### Formation energies of crystals of space group Pm from calculation

The following table gives calculated values of formation energies for 17 crystals of space group Pm. The calculations were carried out in GPAW 26.7.0 at the PBE+D3(BJ) level. No calculation was needed for the mean atomic mass, which is obtained directly from the chemical formula. The calculations leave open whether each crystal can be made in practice, and some of them exist only on paper.

\begin{tabular}{lrr}
\hline
crystal & formation energy (eV/atom) & mean atomic mass (u) \\
\hline
NbWMo2S8 & -1.0503 & 60 \\
Mo2SeS3 & -0.9329 & 61 \\
MoSnSeS3 & -0.5384 & 65 \\
TaMoS4 & -1.0972 & 68 \\
GeSn3Se3S5 & -0.4130 & 69 \\
Sb8Se3S9 & -0.3639 & 75 \\
TaWMo2Se3S5 & -0.8991 & 79 \\
VBiSe2S2 & -0.4767 & 80 \\
Mo4Te2Se3S3 & -0.6908 & 81 \\
Sn4Se7S & -0.2259 & 88 \\
Sn4Te2Se3S3 & -0.3562 & 89 \\
ReMoTeSeS2 & -0.4630 & 92 \\
TiW3Te3Se5 & -0.4608 & 115 \\
Bi4SbAs3Te6Se6 & -0.2103 & 121 \\
InSb3Te6 & -0.1538 & 125 \\
W4As3Te2I3 & 0.1058 & 133 \\
Re3MoTe8 & -0.0487 & 140 \\
\hline
\end{tabular}

The formation energy and the mean atomic mass broadly rise together: crystals whose formation energy is higher usually also have a higher mean atomic mass. An exception to the trend appears when GeSn3Se3S5 is compared with Mo4Te2Se3S3. The formation energy of GeSn3Se3S5, -0.4130 eV/atom, is higher than that of Mo4Te2Se3S3, -0.6908 eV/atom, and still its mean atomic mass is lower, 69 u against 81 u. The calculated formation energy reaches its largest value for W4As3Te2I3, namely 0.1058 eV/atom, and its smallest for TaMoS4, namely -1.0972 eV/atom. Averaged over the 12 crystals that contain sulfur, the formation energy comes to -0.6256 eV/atom, compared with -0.1536 eV/atom for the others.